The table lists the surface energy, work function, density of states near the Fermi level and mean nearest-neighbour distance of 11 films with (10-10) faces, calculated with r2SCAN+rVV10 in the unnamed code.

| crystal | crystal structure | film | surface energy (J/m²) | work function (eV) | DOS within 0.2 eV of the Fermi level (states/eV per atom) | mean nearest-neighbour distance (Å) |
|---|---|---|---|---|---|---|
| NbN(10-10) | NiAs type | 10.3 Å | 2.82 | 3.9 | 0.414 | 2.1669 |
| CoS(10-10) | NiAs type | 8.6 Å | 0.98 | 5.3 | 0.822 | 2.2334 |
| AlNi(10-10) | R-3m | 5.5 Å | 2.05 | 4.5 | 0.687 | 2.3883 |
| MgGa3Ni4(10-10) | R-3m | 5.9 Å | 1.91 | 4.2 | 0.586 | 2.3925 |
| MgSc2N(10-10) | P6_3/mmc | 11.1 Å | 1.61 | 3.2 | 0.828 | 2.3993 |
| Ni2Cu7(10-10) | P-31m | 7.5 Å | 2.44 | 4.4 | 0.607 | 2.4166 |
| Cu3Ge(10-10) | P6_3/mmc | 13.6 Å | 1.38 | 4.7 | 0.327 | 2.5266 |
| Nb2Al3Cu(10-10) | P6_3/mmc | 13.3 Å | 2.48 | 4.3 | 0.434 | 2.5999 |
| CoRe3(10-10) | P6_3/mmc | 13.8 Å | 3.87 | 4.8 | 0.897 | 2.6078 |
| Ti3Al2Mo(10-10) | P-3m1 | 11.6 Å | 2.63 | 4.0 | 0.647 | 2.6682 |
| Y(10-10) | hcp | 18.7 Å | 1.14 | 3.5 | 1.772 | 3.5068 |

In this table, surface energy and density of states near the Fermi level show no clear relation.